Listed below are 7 sheets that contain selenium with their work function, band gap, mean nearest-neighbour distance and energy above the bulk, as obtained from LDA calculations in SIESTA 5.4.2.

| crystal | form | work function (eV) | band gap (eV) | mean nearest-neighbour distance (Å) | energy above the bulk (J/m²) |
|---|---|---|---|---|---|
| MoTeSe | 3 layers | 4.8 | 0.000 | 2.63 | 0.366 |
| PtSe2 | 3 layers | 5.0 | 0.000 | 2.52 | 0.454 |
| TaPtSeS3 | single layer | 5.1 | 0.000 | 2.41 | 0.366 |
| FeBi2Se4 | 2 layers | 5.1 | 0.000 | 2.75 | 0.282 |
| GeTeSe | single layer | 5.2 | 0.000 | 2.69 | 0.365 |
| ZrSnTe2Se2 | 2 layers | 5.5 | 0.000 | 2.77 | 0.273 |
| TaSnSe4 | 3 layers | 5.6 | 0.000 | 2.59 | 0.357 |

- A higher energy above the bulk mostly goes with a smaller mean nearest-neighbour distance in this set.
- Against the trend, MoTeSe, although its energy above the bulk (0.366 J/m²) is higher than that of TaSnSe4 (0.357 J/m²), has a mean nearest-neighbour distance of 2.63 Å, which is larger than the 2.59 Å of TaSnSe4.
- Of all entries, ZrSnTe2Se2 has the largest mean nearest-neighbour distance, 2.77 Å, and TaPtSeS3 the smallest mean nearest-neighbour distance, 2.41 Å.